Crystals that contain sulfur compared by effective electron mass, effective hole mass and band gap

Below are the effective electron mass, effective hole mass and band gap of 7 crystals that contain sulfur. Each value was computed with optB86b-vdW in VASP. The crystal structures were relaxed beforehand with PBE+D3(BJ).

\begin{tabular}{lrrr}
\hline
crystal & electron mass (mₑ) & hole mass (mₑ) & band gap (eV) \\
\hline
Ga4Se3S (P3m1) & 0.1 & 0.24 & 0.829 \\
WSeS (R3m) & 0.5 & 0.71 & 0.819 \\
Bi4Te3S3 (Cm) & 0.3 & 0.31 & 0.440 \\
MoS2 (R3m) & 0.6 & 0.68 & 0.747 \\
Ga3InSe2S2 (P3m1) & 0.1 & 0.28 & 0.911 \\
MoSeS (R3m) & 0.6 & 0.76 & 0.668 \\
BiSbTe2S (R3m) & 0.2 & 0.16 & 0.497 \\
\hline
\end{tabular}

MoSeS has the largest effective hole mass in the table (0.76 mₑ). The smallest effective hole mass is found for BiSbTe2S (0.16 mₑ). Sorted by effective hole mass, the crystals fall roughly into the same order by effective electron mass. A larger effective hole mass usually comes with a larger effective electron mass. Compare Ga3InSe2S2 (effective hole mass 0.28 mₑ, effective electron mass 0.1 mₑ) with BiSbTe2S (effective hole mass 0.16 mₑ, effective electron mass 0.2 mₑ). The effective hole mass is larger for Ga3InSe2S2, but the effective electron mass is smaller, contrary to the tendency.